We calculate the gap between filled and empty levels and distance to the site's neighbours of 10 point defects in crystals that contain tantalum with r2SCAN, using VASP, and collect the results below.

<table>
<tr><th>crystal</th><th>crystal structure</th><th>defect</th><th>gap between filled and empty levels (eV)</th><th>mean distance to neighbours (Å)</th></tr>
<tr><td>Ta3NbO10</td><td>Cm</td><td>5% N</td><td>1.62</td><td>1.9499</td></tr>
<tr><td>Ta3Nb2VAs3P3</td><td>C2</td><td>16.7% Ge</td><td>0.00</td><td>2.6004</td></tr>
<tr><td>TaP</td><td>I4_1md</td><td>5.56% Nb</td><td>0.00</td><td>2.5347</td></tr>
<tr><td>TaPO5</td><td>C2/c</td><td>As-doped, cell of 28 atoms</td><td>4.16</td><td>1.6817</td></tr>
<tr><td>Ta2NbSbO10</td><td>Cm</td><td>5% N</td><td>1.40</td><td>1.9965</td></tr>
<tr><td>Ta2O5</td><td>C2/c</td><td>10% N</td><td>0.65</td><td>1.9855</td></tr>
<tr><td>Ta2Nb3N5</td><td>C2</td><td>10% As</td><td>0.00</td><td>2.4084</td></tr>
<tr><td>ScTaO4</td><td>P2/c</td><td>Mo-doped, cell of 24 atoms</td><td>0.50</td><td>1.9886</td></tr>
<tr><td>TaVO5</td><td>Pmm2</td><td>10% N</td><td>0.00</td><td>1.7092</td></tr>
<tr><td>TaNb3P4</td><td>Cm</td><td>11.1% Ti</td><td>0.00</td><td>2.5205</td></tr>
</table>

As-doped TaPO5 and TaVO5 with 10% N agree closely in distance to the site's neighbours at 1.6817 Å and 1.7092 Å, but their gaps between filled and empty levels of 4.16 eV and 0.00 eV are clearly apart. A larger distance to the site's neighbours usually goes with a smaller gap between filled and empty levels in this set. Compare Ta2NbSbO10 with 5% N and TaVO5 with 10% N. The distance to the site's neighbours of Ta2NbSbO10 with 5% N is larger, 1.9965 Å against 1.7092 Å, yet its gap between filled and empty levels of 1.40 eV is larger than the 0.00 eV of TaVO5 with 10% N. The 6 crystals that contain oxygen have a mean gap between filled and empty levels of 1.39 eV, the others 0.00 eV.